## Distance to the site's neighbours and change in volume per atom of aluminium-doped crystals that contain gallium from calculation

In what follows, 11 aluminium-doped crystals that contain gallium are compared by their distance to the site's neighbours and change in volume per atom, all calculated with SevenNet-0 in SevenNet.

```json
[
  {"crystal": "Nb3Ga", "crystal structure": "Pm-3n", "defect": "Al-doped, cell of 32 atoms", "mean distance to neighbours (Å)": 2.91, "change in volume (%)": 0.1},
  {"crystal": "Ga4InSb5", "crystal structure": "Cm", "defect": "Al-doped, cell of 30 atoms", "mean distance to neighbours (Å)": 2.70, "change in volume (%)": 0.0},
  {"crystal": "GaRu3", "crystal structure": "P6_3/mmc", "defect": "Al-doped, cell of 24 atoms", "mean distance to neighbours (Å)": 2.68, "change in volume (%)": 0.1},
  {"crystal": "V3Ga", "crystal structure": "Pm-3n", "defect": "Al-doped, cell of 32 atoms", "mean distance to neighbours (Å)": 2.67, "change in volume (%)": 0.2},
  {"crystal": "LiGaTe2", "crystal structure": "I-42d", "defect": "Al-doped, cell of 40 atoms", "mean distance to neighbours (Å)": 2.64, "change in volume (%)": 0.0},
  {"crystal": "Ga7AsP6", "crystal structure": "Imm2", "defect": "Al-doped, cell of 28 atoms", "mean distance to neighbours (Å)": 2.37, "change in volume (%)": 0.0},
  {"crystal": "Ga2CdS4", "crystal structure": "I-4", "defect": "Al-doped, cell of 35 atoms", "mean distance to neighbours (Å)": 2.30, "change in volume (%)": -1.7},
  {"crystal": "Ga2CS", "crystal structure": "Cm", "defect": "Al-doped, +3.6% biaxial strain in the (10-10) plane, cell of 32 atoms", "mean distance to neighbours (Å)": 2.07, "change in volume (%)": -0.3},
  {"crystal": "Ga3InO6", "crystal structure": "R3", "defect": "Al-doped, cell of 40 atoms", "mean distance to neighbours (Å)": 1.98, "change in volume (%)": -0.9},
  {"crystal": "NbGaO4", "crystal structure": "C2/m", "defect": "Al-doped, cell of 36 atoms", "mean distance to neighbours (Å)": 1.94, "change in volume (%)": -1.0},
  {"crystal": "InGaZnO4", "crystal structure": "R3m", "defect": "Al-doped, cell of 49 atoms", "mean distance to neighbours (Å)": 1.83, "change in volume (%)": -0.2}
]
```

Across the table, the distance to the site's neighbours is largest for Al-doped Nb3Ga (2.91 Å) and smallest for Al-doped InGaZnO4 (1.83 Å). As a rule, the distance to the site's neighbours tends to be larger where the change in volume per atom is larger. An exception appears with Al-doped InGaZnO4 and Al-doped Ga2CdS4. Although Al-doped InGaZnO4 has the larger change in volume per atom (-0.2 % against -1.7 %), its distance to the site's neighbours of 1.83 Å is smaller than the 2.30 Å of Al-doped Ga2CdS4. Al-doped V3Ga and Al-doped Ga4InSb5 likewise run against the tendency, since Al-doped V3Ga combines a larger change in volume per atom (0.2 % versus 0.0 % for Al-doped Ga4InSb5) with a distance to the site's neighbours of 2.67 Å, which is smaller than the 2.70 Å found for Al-doped Ga4InSb5.